**Defect formation energy, outward shift of the neighbours and maximum shift of a host atom of tellurium vacancies**

Listed are 10 tellurium vacancies with their defect formation energy, outward shift of the neighbours and maximum shift of a host atom, all computed at the PET-MAD-S 1.6 level in UPET.

\begin{tabular}{lrrrrr}
\hline
crystal & crystal structure & defect & defect formation energy (eV) & mean outward shift of neighbours (Å) & max. shift of a host atom (Å) \\
\hline
RhTe2 & Pa-3 & Te vacancy, cell of 23 atoms & 1.4 & 0.020 & 0.28 \\
SrGa2Te4 & Cccm & Te vacancy (site 1 of 2), cell of 27 atoms & 2.1 & 0.104 & 0.98 \\
ReMoTe2S2 & Imm2 & Te vacancy (next to 2 Mo and 1 Re), cell of 23 atoms & 2.0 & 0.079 & 0.11 \\
CdSnTe2 & R-3m & Te vacancy, cell of 27 atoms & 1.7 & -0.043 & 1.07 \\
HfSnTe4 & Imma & Te vacancy (next to 1 Hf and 2 Sn), cell of 23 atoms & 0.5 & 0.301 & 0.40 \\
GeSb2Te3Se & – & Te vacancy (next to 3 Ge), sheet, cell of 27 atoms & 1.4 & 0.265 & 0.71 \\
Zn2TeSe & P-4m2 & Te vacancy, cell of 31 atoms & 3.2 & -0.164 & 0.85 \\
PdPtTe4 & P2\_1/c & Te vacancy (next to 2 Pd, 1 Pt and 1 Te), cell of 23 atoms & 0.8 & 0.061 & 0.21 \\
Cd2TeSe & C222 & Te vacancy, −3.6\% biaxial strain in the (110) plane, cell of 31 atoms & 2.6 & -0.680 & 0.68 \\
Cd5Te4Se & R3m & Te vacancy (site 3 of 4), cell of 29 atoms & 2.9 & -0.429 & 0.91 \\
\hline
\end{tabular}

- As a rule, the outward shift of the neighbours is smaller where the defect formation energy is higher.
- Against this, the Te vacancy in SrGa2Te4 has a higher defect formation energy than the Te vacancy in RhTe2 (2.1 eV against 1.4 eV) but a larger outward shift of the neighbours (0.104 Å against 0.020 Å).
- The highest defect formation energy belongs to the Te vacancy in Zn2TeSe (3.2 eV), the lowest defect formation energy to the Te vacancy in HfSnTe4 (0.5 eV).
- The 4 crystals that contain selenium have a mean defect formation energy of 2.5 eV, the others one of 1.4 eV.

Each defect is neutral, and its energy is for exchange of atoms with the pure elements.